# A table of formation energy and mean nearest-neighbour distance for crystals that contain sodium

Calculations with PBE+SOC, carried out in SIESTA, give the formation energy and mean nearest-neighbour distance of the 7 crystals that contain sodium listed below. No calculation is needed for the mean atomic mass, which is given by the formula.

```
crystal       structure  formation energy (eV/atom)  mean atomic mass (u)  mean nearest-neighbour distance (Å)
NaLiMg2Pd2H6      P-3m1                     -0.2180                  24.8                               1.8650
NaClF2             R-3m                     -1.6290                  24.1                               2.0051
Ba2NaLiPd2H6      P-3m1                     -0.5318                  43.6                               2.0484
NaBrF2             R-3m                     -1.7063                  35.2                               2.0685
NaIF2              R-3m                     -1.7928                  47.0                               2.1640
RbNaH2           P4/mmm                     -0.1804                  27.6                               2.7990
NaSr          CsCl type                     -0.0169                  55.3                               3.8613
```

On the whole, a larger mean nearest-neighbour distance goes with a higher mean atomic mass in this table. An exception to the tendency is found in RbNaH2 and Ba2NaLiPd2H6, where the mean nearest-neighbour distance is larger for RbNaH2 (2.7990 Å versus 2.0484 Å) while the mean atomic mass of RbNaH2 is lower (27.6 u versus 43.6 u). Along the series NaClF2 2.0051 Å, NaBrF2 2.0685 Å, NaIF2 2.1640 Å, in which one element moves down its group, the mean nearest-neighbour distance rises at each step.